## Films that contain cobalt, calculated maximum atomic spin moment and mean nearest-neighbour distance

Calculations with PBE in the unnamed plane-wave code gave the maximum atomic spin moment and mean nearest-neighbour distance of 12 films that contain cobalt, which are listed here.

```
crystal          crystal structure                     film  max. spin moment of an atom (μB)  mean nearest-neighbour distance (Å)
FeCo2Pt3(11-20)                  –   8 Å, Fe at the surface                               3.1                                2.573
CoF3(10-10)                   R-3c                    7.4 Å                               3.0                                1.828
Fe4Co(110)                    I4/m                    9.0 Å                               2.9                                2.433
Fe3Co(010)                       –   8 Å, Co at the surface                               2.8                                2.427
Fe2Co3Ru(100)                    –   8 Å, Ru at the surface                               2.7                                2.423
FeCo3B2(110)                  Fmm2                    5.5 Å                               2.5                                2.040
CrCoSi2(001)                  P2_1                    4.6 Å                               2.5                                2.336
Co3Ag2Rh(11-20)                  –   8 Å, Rh at the surface                               2.0                                2.503
Co3Ag2Pd(11-20)                  –   8 Å, Pd at the surface                               2.0                                2.510
Co5Ag2(0001)                     –  14 Å, Ag at the surface                               1.7                                2.455
CoAs(010)                     Pnma                    7.0 Å                               0.3                                2.290
TiAl2CoPt2(010)               Amm2                    3.9 Å                               0.0                                2.356
```

FeCo2Pt3(11-20) shows the largest maximum atomic spin moment, 3.1 μB, while TiAl2CoPt2(010) shows the smallest maximum atomic spin moment, 0.0 μB. The mean nearest-neighbour distance varies without clear dependence on the maximum atomic spin moment in this table. The mean maximum atomic spin moment is 2.8 μB among the 5 crystals that contain iron and 1.6 μB among the others.